**Calculated density of states near the Fermi level and net spin moment per atom for films with (0001) faces**

For 12 films with (0001) faces, density of states near the Fermi level and net spin moment per atom were calculated with PBEsol using GPAW. The results are tabulated below.

| crystal | crystal structure | film | DOS within 0.2 eV of the Fermi level (states/eV per atom) | net moment per atom (μB) |
|---|---|---|---|---|
| TiCoO3(0001) | R-3 | 4.6 Å | 0.437 | 0.60 |
| CoNi3(0001) | P6_3/mmc | 4.0 Å | 1.527 | 0.94 |
| Co3Mo(0001) | P6_3/mmc | 4.0 Å | 1.278 | 0.50 |
| Fe2Ni(0001) | CdI2 type | 12.1 Å | 1.209 | 2.01 |
| FeCo2(0001) | P-3m1 | 6.1 Å | 1.214 | 1.93 |
| Ni(0001) | hcp | 6.0 Å | 2.011 | 0.65 |
| Co(0001) | – | 10 Å, Co at the surface | 0.955 | 1.61 |
| TiOF(0001) | R-3m | 17.3 Å | 0.717 | 0.33 |
| Co3Si(0001) | P6_3/mmc | 7.9 Å | 1.353 | 0.85 |
| CoCu(0001) | – | 8 Å, Cu at the surface | 0.525 | 0.80 |
| CoNi2(0001) | P-3m1 | 12.0 Å | 1.274 | 1.03 |
| VGe2(0001) | P6_222 | 8.8 Å | 0.801 | 0.27 |

The density of states near the Fermi level varies without clear regard to the net spin moment per atom. The density of states near the Fermi level is highest for Ni(0001), at 2.011 states/eV per atom, and lowest for TiCoO3(0001), at 0.437 states/eV per atom.